# Density and volume per atom of crystals with the hcp structure

I calculated the density and volume per atom of 11 crystals with the hcp structure with PBE. The program used was ABINIT. The results are collected in the table.

| crystal | density (g/cm³) | volume per atom (Å³) |
|---|---|---|
| Dy | 8.2 | 33.03 |
| Tl | 10.8 | 31.46 |
| Sb | 7.4 | 27.37 |
| Sc | 3.0 | 24.58 |
| Ge | 6.3 | 19.22 |
| Pd | 11.5 | 15.38 |
| Re | 20.7 | 14.95 |
| Os | 22.1 | 14.28 |
| V | 6.1 | 13.87 |
| Mn | 8.5 | 10.75 |
| Be | 1.9 | 7.93 |

Os has a density of 22.1 g/cm³. This is the highest density in the table. Be has the lowest density, at 1.9 g/cm³. There is no obvious pattern linking the density to the volume per atom in these data. Density is the mean atomic mass divided by the volume per atom. With the mass in u and the volume in Å³, we multiply by 1.6605 to get g/cm³.